**Calculated surface energy and mean nearest-neighbour distance for films with (10-10) faces**

The following table gives surface energy and mean nearest-neighbour distance for 12 films with (10-10) faces, as calculated by UPET at the PET-OMAD-S level.

| crystal | crystal structure | film | surface energy (J/m²) | mean nearest-neighbour distance (Å) |
|---|---|---|---|---|
| HfN(10-10) | NiAs type | 8.2 Å | 2.0 | 2.1921 |
| TiPdGe(10-10) | P-62m | 9.5 Å | 1.9 | 2.5256 |
| HfNbAlC(10-10) | P-3m1 | 5.5 Å | 2.4 | 2.2971 |
| ZnS(10-10) | P6_3mc | 4.4 Å | 0.9 | 2.1755 |
| ZrTiN2(10-10) | R-3m | 5.4 Å | 2.9 | 1.9882 |
| WMoN2(10-10) | P-3m1 | 4.9 Å | 1.8 | 2.0905 |
| Ti3CN2(10-10) | P-3m1 | 10.4 Å | 3.5 | 2.0071 |
| HgS(10-10) | P6_3mc | 10.8 Å | 0.3 | 2.4276 |
| InP(10-10) | wurtzite | 7.1 Å | 0.6 | 2.4931 |
| Sc2GaN3(10-10) | P-3m1 | 5.4 Å | 2.1 | 1.9515 |
| LiSbTe2(10-10) | P-3m1 | 3.7 Å | 0.4 | 2.8518 |
| NiAs(10-10) | NiAs type | 6.3 Å | 0.9 | 2.3496 |

Among the crystals listed, surface energy is highest for Ti3CN2(10-10) and lowest for HgS(10-10), with 3.5 J/m² and 0.3 J/m² respectively. Crystals with a larger mean nearest-neighbour distance tend to have a lower surface energy. HfNbAlC(10-10) departs from the tendency relative to WMoN2(10-10): mean nearest-neighbour distance 2.2971 Å against 2.0905 Å, surface energy 2.4 J/m² against 1.8 J/m². Its surface energy is thus higher although its mean nearest-neighbour distance is larger. For TiPdGe(10-10) and InP(10-10), mean nearest-neighbour distance is nearly the same, 2.5256 Å and 2.4931 Å. Surface energy, at 1.9 J/m² and 0.6 J/m², is clearly different.